**Computed electron affinity and minimum direct gap across films with (001) faces**

Below are the calculated electron affinity and minimum direct gap of 9 films with (001) faces. All values were obtained with HSE06@PBE in GPAW 26.7.0. The geometries used here had been relaxed with PBEsol.

```
crystal,crystal structure,film,electron affinity (eV),minimum direct gap (eV)
PtI2(001),P2_1/c,10.2 Å,5.15,1.27
SnS2(001),Fd-3m,7.8 Å,4.65,1.95
Si(001),C2/m,"11.0 Å, H-capped",3.61,2.02
BaSe(001),rock salt,16.4 Å,2.16,2.69
Na2S(001),Pnma,16.6 Å,1.78,2.91
WPbO4(001),I4_1/a,11.9 Å,3.60,4.35
NaH(001),rock salt,16.8 Å,0.82,4.70
SiO2(001),P4_12_12,8.8 Å,3.92,5.60
NaClO4(001),Cmcm,14.2 Å,1.39,8.00
```

- The minimum direct gap is mostly smaller where the electron affinity is larger, though not in every case.
- The tendency does not hold for SiO2(001) and BaSe(001). The electron affinity of SiO2(001) is larger, 3.92 eV against 2.16 eV, but its minimum direct gap, 5.60 eV, is larger than that of BaSe(001), 2.69 eV.
- The 3 crystals that contain oxygen have a mean minimum direct gap of 5.98 eV, the others one of 2.59 eV.
- NaClO4(001) shows the largest minimum direct gap, 8.00 eV, while PtI2(001) shows the smallest minimum direct gap, 1.27 eV.